## Band gaps of crystals that contain oxygen

Below are 9 crystals that contain oxygen. We calculated their band gaps with LDA, using SIESTA. Structure relaxation was a separate step. It used another method, PBE. Note the difference: the mean atomic mass is not computed. It is fixed by the formula.

| crystal | structure | mean atomic mass (u) | band gap (eV) |
|---|---|---|---|
| ZnSn3O4 | Pm-3m | 60.69 | 0.0 |
| SnO2 | P4_2/nmc | 50.24 | 0.6 |
| BaSrV2O6 | P-6m2 | 42.28 | 0.0 |
| TiSO5 | Pnma | 22.85 | 2.1 |
| SrLi2Nb2O7 | I4/mmm | 33.28 | 1.4 |
| MgO | P6_3/mmc | 20.15 | 3.2 |
| TiRuW2O8 | Pm | 53.72 | 0.0 |
| Y2ZrCdO6 | P2_1/c | 47.74 | 1.9 |
| WO2 | P4_2/mnm | 71.95 | 0.0 |

As a rule, a larger band gap comes with a lower mean atomic mass. There may be exceptions. Not all crystals follow it. SnO2 has a larger band gap than BaSrV2O6, 0.6 eV versus 0.0 eV. Its mean atomic mass, however, is higher: 50.24 u versus 42.28 u.